Calculated layer spacing and mean nearest-neighbour distance for sheets that contain antimony

This table holds calculated layer spacing and mean nearest-neighbour distance for 10 sheets that contain antimony. The method is r2SCAN+D3(BJ), and the program is VASP.

```
crystal                     form  layer spacing (Å)  mean nearest-neighbour distance (Å)
BiSbTe2Se   parallel, Te over Sb              10.42                                 3.01
Bi3SbTe4S2              2 layers              10.12                                 2.93
BiSbTe3                 2 layers              10.46                                 3.02
SbAsI6                  2 layers               6.87                                 2.86
InSb2S4Cl               2 layers               5.69                                 2.53
ScSbTe2Se               2 layers              10.04                                 2.85
Sb2TeSeS                2 layers               9.77                                 2.85
Ge3Sb2O9                2 layers               4.77                                 1.78
NbSbSe4                 2 layers               6.18                                 2.59
In2SbI                  2 layers               8.96                                 2.92
```

Crystals with a larger layer spacing mostly have a larger mean nearest-neighbour distance too. Compare ScSbTe2Se and In2SbI. The layer spacing of ScSbTe2Se is larger, 10.04 Å against 8.96 Å, but its mean nearest-neighbour distance is smaller: 2.85 Å against 2.92 Å.